Net spin moment per atom and formation energy for a set of crystals of space group F-43m

Listed below are the calculated net spin moment per atom and formation energy of 9 crystals of space group F-43m. The calculations were done with PBE in CP2K. The column with the mean atomic mass contains no calculated values. These follow from the formula of each crystal.

```
crystal	net moment per atom (μB)	formation energy (eV/atom)	mean atomic mass (u)
MnAlNiSn	0.9	0.158	65
Cr4AlCuS8	0.9	-0.879	40
BaSrTiRuO6	0.2	-2.459	47
Cr4InCuS8	0.9	-0.788	46
Cr4GaS8	0.8	-0.811	41
GaFe4S8	0.5	-0.451	42
MnAlCoSn	1.1	0.226	65
BaSrFeBiO6	0.3	-1.828	59
Cr4GaCuS8	0.9	-0.817	43
```

At the two ends of the range in net spin moment per atom are MnAlCoSn, with 1.1 μB, and BaSrTiRuO6, with 0.2 μB. Looking down the table, one sees that the formation energy mostly follows the net spin moment per atom: crystals with a larger net spin moment per atom usually have a higher formation energy. A comparison of Cr4AlCuS8 with GaFe4S8 runs against this tendency: Cr4AlCuS8 has a larger net spin moment per atom (0.9 μB against 0.5 μB), and yet its formation energy, -0.879 eV/atom, is lower than the -0.451 eV/atom of GaFe4S8. The mean net spin moment per atom is 1.0 μB for the 3 crystals that contain aluminium and 0.6 μB for all other entries.